**Crystals of space group C2/m and their calculated mean nearest-neighbour distance and band gap**

For 9 crystals of space group C2/m, I calculated the mean nearest-neighbour distance and band gap with r2SCAN, using the unnamed code. The values are collected below.

| crystal | mean nearest-neighbour distance (Å) | band gap (eV) |
|---|---|---|
| Na3LiH8Cl4O4 | 1.478 | 5.8 |
| AlGaO3 | 1.801 | 4.2 |
| Co3Pd2PtO6 | 1.919 | 0.0 |
| ThCN | 1.992 | 1.7 |
| ZrO2 | 2.006 | 5.0 |
| TaCo2N3 | 2.046 | 0.0 |
| Y3Sc2GaN6 | 2.256 | 0.9 |
| VP2 | 2.370 | 0.0 |
| SiGePb | 2.502 | 0.0 |

There is a general tendency for the mean nearest-neighbour distance to be smaller in crystals whose band gap is larger, with some departures. An exception is Y3Sc2GaN6: its band gap (0.9 eV) is larger than that of Co3Pd2PtO6 (0.0 eV), yet its mean nearest-neighbour distance (2.256 Å) is larger than that of Co3Pd2PtO6 (1.919 Å). Of the crystals listed, 4 contain oxygen. Their mean band gap is 3.8 eV, while the others have a mean of 0.5 eV.